# Surface energy, electron affinity and minimum direct gap, calculated for films that contain zirconium

This brief covers 9 films that contain zirconium. Their surface energy, electron affinity and minimum direct gap were calculated with r2SCAN, run in the unnamed plane-wave code.

| crystal | crystal structure | film | surface energy (J/m²) | electron affinity (eV) | minimum direct gap (eV) |
|---|---|---|---|---|---|
| ZrGeTe4(110) | Cmc2_1 | 11.6 Å | 0.58 | 4.248 | 0.669 |
| ZrGeO4(010) | Cmmm | 16.9 Å | 1.29 | 5.865 | 1.583 |
| ZrSO(100) | P4/nmm | 10.7 Å | 0.97 | 4.287 | 1.879 |
| ZrTi3O8(100) | Cmmm | 9.7 Å | 1.02 | 5.732 | 1.911 |
| ZrTiO4(100) | Pmma | 5.8 Å | 0.92 | 4.053 | 3.017 |
| ZrO2(100) | P4_2/nmc | 5.4 Å | 1.87 | 1.922 | 3.079 |
| Sr2ZrTiO6(100) | I4/m | 8.5 Å | 1.23 | 2.901 | 3.360 |
| ZrGe2O6(10-10) | P-31m | 12.7 Å | 1.68 | 4.049 | 3.464 |
| ZrHfO4(001) | P-42_1m | 12.9 Å | 1.89 | 1.775 | 4.170 |

The surface energy of ZrHfO4(001) is the highest in the table, at 1.89 J/m², and that of ZrGeTe4(110) the lowest, at 0.58 J/m². The surface energy and the minimum direct gap broadly move together: crystals with a higher surface energy generally have a larger minimum direct gap. Compare ZrGeO4(010) with ZrTiO4(100): the surface energy is 1.29 J/m² against 0.92 J/m², so higher for ZrGeO4(010), while the minimum direct gap of ZrGeO4(010) is smaller, 1.583 eV against 3.017 eV.